A table of sheets that contain bromine with their mean nearest-neighbour distance and layer spacing

Calculations with SevenNet-l3i5+D3(BJ) in SevenNet 0.13.0 supply the mean nearest-neighbour distance and layer spacing of 8 sheets that contain bromine, and these values make up the table below.

| crystal | form | mean nearest-neighbour distance (Å) | layer spacing (Å) |
|---|---|---|---|
| Zr2BrN2Cl | 3 layers | 2.37 | 9.4563 |
| Zn2PBr | 4 layers | 2.38 | 6.9076 |
| NbS2Br2 | 2 layers | 2.40 | 6.4267 |
| LiCuBr2 | 4 layers | 2.48 | 4.9769 |
| NiBr2 | parallel, Br over Ni | 2.51 | 5.9913 |
| Mg2BrCl3 | 2 layers | 2.54 | 6.0452 |
| Cd2AsBr | turned 180°, Cd over Cd | 2.63 | 7.6058 |
| MoTe4Br | 2 layers | 2.78 | 6.5003 |

The largest layer spacing in the table belongs to Zr2BrN2Cl (9.4563 Å), the smallest to LiCuBr2 (4.9769 Å). In this table, the layer spacing and the mean nearest-neighbour distance show no clear relation to each other.